Mean nearest-neighbour distance, band gap and formation energy calculated for crystals that contain oxygen

Using VASP with rVV10, we calculated the mean nearest-neighbour distance, band gap and formation energy of 13 crystals that contain oxygen. The table summarizes the values. No calculation was needed for the mean atomic mass, since it follows from the formula.

| crystal | mean atomic mass (u) | mean nearest-neighbour distance (Å) | band gap (eV) | formation energy (eV/atom) |
|---|---|---|---|---|
| InAuO2 (P4/mmm) | 85.9 | 2.26 | 0.00 | −0.4012 |
| ScAuO2 (P4/mmm) | 68.5 | 2.20 | 0.00 | −1.5872 |
| AlAuO2 (P4/mmm) | 64.0 | 2.04 | 0.00 | −1.2893 |
| MgCd3Sn2O6 (P4mm) | 57.9 | 2.23 | 0.00 | −1.2444 |
| CuSnO2 (P4mm) | 53.6 | 2.06 | 0.00 | −0.9814 |
| MgCd3Ge2O6 (P4mm) | 50.2 | 2.19 | 0.00 | −1.1405 |
| Hf2SiGeO8 (I-4m2) | 48.8 | 1.78 | 4.38 | −3.0619 |
| BaTiO3 (cubic perovskite) | 46.6 | 2.19 | 1.71 | −3.3603 |
| BaMoGeO6 (P312) | 44.7 | 2.03 | 1.55 | −2.2943 |
| MgGe2SnO4 (Amm2) | 44.0 | 2.04 | 1.25 | −1.5956 |
| BaSiO3 (cubic perovskite) | 42.7 | 2.08 | 0.85 | −2.6731 |
| HfTiO6 (Pm) | 40.3 | 1.81 | 2.05 | −2.4474 |
| ZnFeO2 (P4mm) | 38.3 | 2.00 | 0.00 | −1.0245 |

The formation energy and the band gap mostly move in opposite directions. A crystal with a higher formation energy usually has a smaller band gap. Comparing BaMoGeO6 with BaSiO3 shows an exception. The formation energy of BaMoGeO6 is higher (−2.2943 eV/atom against −2.6731 eV/atom), while its band gap is larger (1.55 eV against 0.85 eV).